**Crystals of four elements: formation energy and mean nearest-neighbour distance**

Listed below are 10 crystals of four elements with their formation energy and mean nearest-neighbour distance. The values were calculated in VASP 6.6.1 at the r2SCAN level.

```
crystal      structure  formation energy (eV/atom)  mean nearest-neighbour distance (Å)
Zn2SiSnO6       P2_1/c                       -2.00                                 1.87
Zr2HfTiO8           P2                       -3.68                                 2.01
TiCr3Mo4N8        P3m1                       -0.64                                 2.09
WMoSn2O10           Pm                       -1.78                                 1.85
ZrSiGe2O6         Amm2                       -2.32                                 1.81
Al7Sb2As2P3        R3m                       -0.51                                 2.44
Sc6AlGaN8           C2                       -1.80                                 2.18
AlGaIn2Se4        I222                       -0.42                                 2.66
TiTaVB3           Imm2                       -0.53                                 2.20
Cd4Te2SeS         Pmm2                       -0.64                                 2.66
```

The highest formation energy in the table, -0.42 eV/atom, was found for AlGaIn2Se4. The lowest, -3.68 eV/atom, was found for Zr2HfTiO8. Where the mean nearest-neighbour distance was larger, the formation energy was usually higher too. One counterexample was Zr2HfTiO8, whose mean nearest-neighbour distance of 2.01 Å was larger than that of WMoSn2O10, at 1.85 Å. Its formation energy, -3.68 eV/atom, was nevertheless lower than the -1.78 eV/atom found for WMoSn2O10. The 4 crystals that contain oxygen had a mean formation energy of -2.44 eV/atom, the others one of -0.76 eV/atom.